### Volume per atom, density of states near the Fermi level and density computed for crystals of space group Imm2 that contain carbon

The table lists 14 crystals of space group Imm2 that contain carbon with their volume per atom, density of states near the Fermi level and density. Every value comes from my PBE calculations in VASP.

| crystal | volume per atom (Å³) | DOS within 0.2 eV of the Fermi level (states/eV per atom) | density (g/cm³) |
|---|---|---|---|
| HfTaWC3 | 11.3 | 0.34 | 14.18 |
| TaVWC3 | 10.3 | 0.52 | 12.12 |
| Ta2Nb2MoC5 | 11.1 | 0.43 | 10.54 |
| TiMo3CN | 12.3 | 0.51 | 8.17 |
| Nb2CN | 11.2 | 0.52 | 7.83 |
| Nb2CS | 13.5 | 0.22 | 7.04 |
| HfTi4C2N3 | 10.3 | 0.33 | 7.01 |
| Ti2Mo2CN | 12.7 | 0.84 | 6.82 |
| GeSn3C2 | 21.6 | 0.30 | 5.81 |
| Si4SnPbC4 | 14.2 | 0.17 | 5.67 |
| GeSn8C | 30.7 | 0.21 | 5.60 |
| VSi4SnC4 | 13.3 | 0.41 | 4.13 |
| Si3C2 | 12.3 | 0.14 | 2.93 |
| Si2C | 13.1 | 0.14 | 2.89 |

As far as I can see, density of states near the Fermi level and density tend to rise together here. Compare Ti2Mo2CN with HfTaWC3. The density of states near the Fermi level of Ti2Mo2CN is 0.84 states/eV per atom, that of HfTaWC3 0.34 states/eV per atom, but the density of Ti2Mo2CN, 6.82 g/cm³, is lower than that of HfTaWC3, 14.18 g/cm³. A further case is VSi4SnC4 compared with Nb2CS. With 0.41 states/eV per atom against 0.22 states/eV per atom, VSi4SnC4 has a higher density of states near the Fermi level, though its density is lower, at 4.13 g/cm³ for VSi4SnC4 and 7.04 g/cm³ for Nb2CS.